Crystals that contain iodine compared by bulk modulus, elastic constant C33, density and Poisson's ratio

The table lists bulk modulus, elastic constant C33, density and Poisson's ratio for 11 crystals that contain iodine. All values were calculated with PET-MAD-S 1.6+D3(BJ) in UPET.

```
crystal          bulk modulus (GPa)  C33 (GPa)  density (g/cm³)  Poisson's ratio
MgScS2I (I-4m2)                  54      100.5             3.28           0.3535
AuI (P4_2/ncm)                   19       30.4             8.51           0.3448
SrPbI2F2 (R-3m)                  21       25.1             5.67           0.3391
CdHgI4 (P-4m2)                   14       14.8             5.63           0.3223
CaPb3I8 (P-3m1)                  13       14.9             5.53           0.2880
MgZn3I8 (P-3m1)                  20       24.8             5.34           0.2651
PTeI (P3m1)                      26       36.2             5.33           0.2495
BiSbI6 (R3)                      12       19.3             5.46           0.2417
AsTeI (P3m1)                     23       30.4             5.70           0.2398
MgI2 (R-3m)                      18       26.0             4.54           0.2391
ZrPI (P3m1)                      32       41.5             4.98           0.2254
```

The bulk modulus spans from 12 GPa for BiSbI6 to 54 GPa for MgScS2I. The trend is positive. A higher elastic constant C33 usually comes with a higher bulk modulus. AuI and SrPbI2F2 form an exception. AuI has a higher elastic constant C33 (30.4 GPa against 25.1 GPa). Its bulk modulus is lower all the same (19 GPa against 21 GPa). Of the crystals listed, 3 contain magnesium. On average, their bulk modulus is 31 GPa. For the others it is 20 GPa.